For 17 crystals that contain barium, the table reports maximum atomic spin moments as obtained from calculations with r2SCAN. These calculations were carried out in VASP 6.6.1. The geometries used here come from an earlier relaxation with PBE+U. The mean atomic mass is included for reference. It is obtained from the formula rather than computed. Such results say nothing about whether each crystal can actually be made. Some of the crystals have so far been described only on paper.

| crystal | mean atomic mass (u) | max. spin moment of an atom (μB) |
|---|---|---|
| BaV3O7 (Pmmn) | 36.6 | 1.0 |
| BaVBO4 (Pnma) | 37.6 | 1.9 |
| Ba2SrMn6O15 (C2/m) | 38.8 | 3.0 |
| BaGa2Ni2O7 (C2/c) | 42.2 | 1.9 |
| BaInCoF7 (C2/c) | 44.4 | 2.8 |
| Ba6TiV5O18 (P1) | 47.2 | 1.7 |
| Ba2SrV2O7 (I4/mmm) | 48.0 | 0.9 |
| Ba4Ti2MnO10 (I4/mmm) | 50.6 | 2.9 |
| Ba2NbFeO6 (Fm-3m) | 51.9 | 4.1 |
| Ba3Cr2O7 (Cmce) | 52.3 | 2.0 |
| Ba2MnGaO5 (Ima2) | 53.3 | 3.8 |
| Ba3MnMo2O9 (P6_3/mmc) | 53.5 | 4.5 |
| Ba2Co2CuO5 (Immm) | 53.6 | 2.5 |
| BaTa2Fe2O9 (I4/mmm) | 53.9 | 4.0 |
| Ba2VSbO6 (I4/mmm) | 54.3 | 1.8 |
| Ba4Hf3VO12 (P4/mmm) | 66.4 | 1.0 |
| Ba4CrAuO6 (Cmcm) | 74.5 | 2.7 |

The table shows no clear relation between the maximum atomic spin moment and the mean atomic mass. The mean maximum atomic spin moment is 1.4 μB over the 6 crystals that contain vanadium. Over all other crystals it is 3.1 μB. Ba3MnMo2O9 shows the largest maximum atomic spin moment in the table, with 4.5 μB. Ba2SrV2O7 lies at the other end, with 0.9 μB.